## Crystals that contain selenium: formation energy, mean nearest-neighbour distance and density

Here are 7 crystals that contain selenium, each with its formation energy, mean nearest-neighbour distance and density. The numbers come from calculations with optB88-vdW, run in CP2K 2026.2.

| crystal | structure | formation energy (eV/atom) | mean nearest-neighbour distance (Å) | density (g/cm³) |
|---|---|---|---|---|
| WSe2 | Pmn2_1 | -0.460 | 2.5689 | 8.628 |
| W3SnTe2Se6 | P-6m2 | -0.186 | 2.6629 | 7.997 |
| WMoSe4 | Pmma | -0.593 | 2.5605 | 7.641 |
| WMo3Te7Se | Pm | -0.205 | 2.7618 | 7.453 |
| PdTeSe | P3m1 | -0.260 | 2.6622 | 7.362 |
| NbW3Se3S5 | P3m1 | -0.892 | 2.4891 | 7.250 |
| Ti2TeSeC | Cmcm | -0.674 | 2.3497 | 4.755 |

There is a clear tendency here. The formation energy is usually higher when the mean nearest-neighbour distance is larger. The tendency does not hold for WMo3Te7Se and W3SnTe2Se6. Of the two, WMo3Te7Se has the larger mean nearest-neighbour distance, at 2.7618 Å compared with 2.6629 Å. But its formation energy of -0.205 eV/atom is lower than the -0.186 eV/atom of W3SnTe2Se6. The 4 crystals that contain tellurium have a mean formation energy of -0.331 eV/atom. The others average -0.648 eV/atom. The formation energy spans a range from -0.892 eV/atom for NbW3Se3S5 to -0.186 eV/atom for W3SnTe2Se6.